Mean nearest-neighbour distance and formation energy of crystals that contain lithium

We ran PBEsol calculations in GPAW on 11 crystals that contain lithium, and what you see in the table are the resulting mean nearest-neighbour distance and formation energy.

| crystal | structure | mean nearest-neighbour distance (Å) | formation energy (eV/atom) |
|---|---|---|---|
| LiIr3 | Imm2 | 2.59 | -0.12 |
| NaLi5ZnGa2 | Cm | 2.66 | -0.12 |
| LiB | NiAs type | 2.00 | -0.12 |
| Li3Sn2Bi2 | C2/m | 2.83 | -0.21 |
| Li4InH4 | I4/m | 1.98 | -0.23 |
| CaLiPb2 | F-43m | 3.30 | -0.29 |
| LiIn | Fd-3m | 2.93 | -0.31 |
| Li8Cd4PdSn3 | Pm-3m | 2.76 | -0.33 |
| Li4In2SbAs | Pmma | 2.78 | -0.35 |
| Li5AgTe3 | P-62m | 2.74 | -0.65 |
| Na3LiS6 | Cm | 2.38 | -0.70 |

Knowing the mean nearest-neighbour distance of a crystal in this table doesn't really tell you much about its formation energy. If you look at Li4In2SbAs and Li5AgTe3, the mean nearest-neighbour distance is close, 2.78 Å versus 2.74 Å, but the formation energy is -0.35 eV/atom versus -0.65 eV/atom, which is a clear difference.